## How films with (100) faces compare in ionisation energy, electron affinity and band gap

The ionisation energy, electron affinity and band gap of 8 films with (100) faces fill the table below. None of these numbers is measured. CP2K computes them all with rev-vdW-DF2. All calculations start from crystal structures that r2SCAN has already relaxed.

| crystal | crystal structure | film | ionisation energy (eV) | electron affinity (eV) | band gap (eV) |
|---|---|---|---|---|---|
| BaMgSi(100) | P4/nmm | 4.6 Å | 2.3 | 2.001 | 0.254 |
| In3As2P(100) | I-4m2 | 6.4 Å | 5.0 | 4.527 | 0.481 |
| Al4GaSb5(100) | Imm2 | 8.7 Å | 4.9 | 4.130 | 0.781 |
| SrAgSF(100) | P4/nmm | 8.1 Å | 4.1 | 3.257 | 0.800 |
| ZrSe2(100) | Pca2_1 | 10.0 Å | 4.4 | 3.558 | 0.868 |
| Ag2HgSiTe4(100) | I-42m | 12.6 Å | 5.4 | 4.502 | 0.870 |
| Sn4PbTe4Se(100) | I4/mmm | 4.4 Å | 4.7 | 3.767 | 0.968 |
| AlInTl2Se4(100) | I-42m | 4.0 Å | 5.7 | 4.665 | 1.064 |

Where the electron affinity is larger, the ionisation energy tends to be higher too. Compare In3As2P(100) with Ag2HgSiTe4(100). The electron affinity is larger for In3As2P(100), 4.527 eV against 4.502 eV, and still the ionisation energy of In3As2P(100) is lower: 5.0 eV against 5.4 eV. The ionisation energy ranges from 2.3 eV for BaMgSi(100) up to 5.7 eV for AlInTl2Se4(100).